## Results for point defects in crystals that contain arsenic: maximum shift of a host atom, defect formation energy and outward shift of the neighbours

The following table holds results for 12 point defects in crystals that contain arsenic, namely their maximum shift of a host atom, defect formation energy and outward shift of the neighbours. These were computed with MACE-MPA-0 in MACE.

<table>
<tr><th>crystal</th><th>crystal structure</th><th>defect</th><th>max. shift of a host atom (Å)</th><th>defect formation energy (eV)</th><th>mean outward shift of neighbours (Å)</th></tr>
<tr><td>Ga4SbAs3</td><td>P-43m</td><td>Ga-on-Sb antisite, cell of 32 atoms</td><td>0.16</td><td>0.63</td><td>-0.160</td></tr>
<tr><td>GaAl3As4</td><td>Amm2</td><td>Al-on-Ga antisite, cell of 64 atoms</td><td>0.02</td><td>-0.26</td><td>-0.015</td></tr>
<tr><td>In4As3P</td><td>P3m1</td><td>As-on-P antisite, cell of 32 atoms</td><td>0.09</td><td>-0.10</td><td>0.064</td></tr>
<tr><td>Pd3Pb2As</td><td>R-3m</td><td>Pd-on-Pb antisite, cell of 24 atoms</td><td>0.38</td><td>0.12</td><td>-0.084</td></tr>
<tr><td>Al3As2P</td><td>Imm2</td><td>Al vacancy (next to 3 As and 1 P), cell of 29 atoms</td><td>0.47</td><td>3.62</td><td>-0.289</td></tr>
<tr><td>Ga3Sb2As</td><td>Imm2</td><td>Ga vacancy (next to 1 As and 3 Sb), cell of 29 atoms</td><td>0.34</td><td>1.37</td><td>-0.293</td></tr>
<tr><td>Zn2Ni2SbAs</td><td>P4mm</td><td>Sb-on-As antisite, cell of 24 atoms</td><td>0.14</td><td>-0.11</td><td>0.109</td></tr>
<tr><td>GaAlAs2</td><td>P3m1</td><td>Ga-on-As antisite (site 6 of 8), cell of 48 atoms</td><td>0.03</td><td>1.53</td><td>0.021</td></tr>
<tr><td>Al2SbAs</td><td>Cm</td><td>As-on-Sb antisite (site 3 of 3), cell of 24 atoms</td><td>0.15</td><td>-0.68</td><td>-0.139</td></tr>
<tr><td>AlGa4As4P</td><td>R3m</td><td>As vacancy (site 1 of 4), cell of 29 atoms</td><td>0.47</td><td>3.14</td><td>-0.379</td></tr>
<tr><td>LaCrAsS</td><td>P4/nmm</td><td>Cr-on-As antisite, cell of 32 atoms</td><td>0.08</td><td>3.17</td><td>-0.018</td></tr>
<tr><td>AlGa5As6</td><td>P3m1</td><td>Al-on-As antisite (site 5 of 6), cell of 36 atoms</td><td>0.07</td><td>1.90</td><td>0.029</td></tr>
</table>

The 3 crystals that contain phosphorus have a mean maximum shift of a host atom of 0.34 Å, against 0.15 Å for the rest. As a general tendency, the outward shift of the neighbours and the maximum shift of a host atom move in opposite directions: crystals whose outward shift of the neighbours is larger usually have a smaller maximum shift of a host atom. The Al-on-Ga antisite in GaAl3As4 and the Sb-on-As antisite in Zn2Ni2SbAs are one counterexample. The outward shift of the neighbours of the Sb-on-As antisite in Zn2Ni2SbAs (0.109 Å) is larger than that of the Al-on-Ga antisite in GaAl3As4 (-0.015 Å), but the maximum shift of a host atom of the Sb-on-As antisite in Zn2Ni2SbAs (0.14 Å) is larger than that of the Al-on-Ga antisite in GaAl3As4 (0.02 Å). The comparison of the As-on-P antisite in In4As3P with the Ga-on-As antisite in GaAlAs2 gives a further exception. Although the As-on-P antisite in In4As3P reaches a larger outward shift of the neighbours of 0.064 Å, compared with 0.021 Å for the Ga-on-As antisite in GaAlAs2, its maximum shift of a host atom (0.09 Å) is larger than that of the Ga-on-As antisite in GaAlAs2 (0.03 Å).

The defect energies are given for neutral defects, with atoms exchanged with the pure elements.